# Results for sheets that contain tin: electron affinity, minimum direct gap and ionisation energy

Using r2SCAN+D3(BJ) in GPAW 26.7.0, we computed the electron affinity, minimum direct gap and ionisation energy of 7 sheets that contain tin. The table summarizes these results. Structural relaxation preceded these calculations and used PBE+D3(BJ).

| crystal | form | electron affinity (eV) | minimum direct gap (eV) | ionisation energy (eV) |
|---|---|---|---|---|
| SnO | 4 layers | 3.342 | 2.344 | 5.2 |
| GeSnSe4 | 4 layers | 5.739 | 0.476 | 6.0 |
| GeSnSe2S2 | 2 layers | 5.583 | 0.637 | 6.0 |
| SnSe2 | single layer | 5.242 | 1.405 | 6.3 |
| GeSnS4 | 2 layers | 5.652 | 1.400 | 6.8 |
| SnS2 | single layer | 5.180 | 2.170 | 7.1 |
| SnO2 | single layer | 5.540 | 3.791 | 8.8 |

- The minimum direct gap spans from 0.476 eV for GeSnSe4 to 3.791 eV for SnO2.
- We observe an inverse trend between the electron affinity and the minimum direct gap. Exceptions may occur.
- SnO2 and SnS2 run against this trend. SnO2 has the larger electron affinity (5.540 eV against 5.180 eV). Yet its minimum direct gap is larger (3.791 eV against 2.170 eV).
- We separate the 3 crystals that contain germanium from the rest. Their mean minimum direct gap is 0.838 eV, against 2.427 eV for the others.